Crystals of four elements: calculated band gaps

For 12 crystals of four elements, the band gaps were determined by calculation. The method was G0W0@PBE and the code was VASP. The crystal structures had previously been relaxed with r2SCAN. The mean atomic mass is not a calculated quantity but follows directly from the chemical formula.

| crystal | structure | band gap (eV) | mean atomic mass (u) |
|---|---|---|---|
| Zn2Hg2SeS3 | P3m1 | 0.714 | 88.39 |
| ZrHfPb2O6 | P4/mmm | 2.618 | 78.01 |
| CaHfPb2O6 | P4mm | 1.501 | 72.90 |
| SrCa2AsBr3 | P4/mmm | 2.728 | 68.92 |
| Ga6SbAs3P2 | Cm | 0.901 | 68.90 |
| Al3SbAsP | Imm2 | 1.743 | 51.43 |
| Sc2ZrPbO6 | R32 | 3.374 | 48.43 |
| BaTiAl2O6 | P4/mmm | 1.293 | 33.52 |
| ZrSi2GeO8 | C2/m | 5.003 | 29.00 |
| ZrSi2GeO8 | P-1 | 4.626 | 29.00 |
| K2GaBO4 | F-43m | 5.724 | 27.84 |
| Al2GaB3N6 | P3m1 | 4.928 | 20.01 |

In broad terms, the mean atomic mass tends to be lower where the band gap is larger. Comparing SrCa2AsBr3 with BaTiAl2O6 illustrates a departure from the trend. With a band gap of 2.728 eV against 1.293 eV, SrCa2AsBr3 might be expected to follow the pattern, yet its mean atomic mass of 68.92 u is higher than the 33.52 u found for BaTiAl2O6. A second counter-example is provided by ZrHfPb2O6 and Ga6SbAs3P2, where ZrHfPb2O6 has the larger band gap (2.618 eV and 0.901 eV, respectively) but its mean atomic mass is higher (78.01 u and 68.90 u, respectively). The largest band gap in the table belongs to K2GaBO4 (5.724 eV), and the smallest to Zn2Hg2SeS3 (0.714 eV).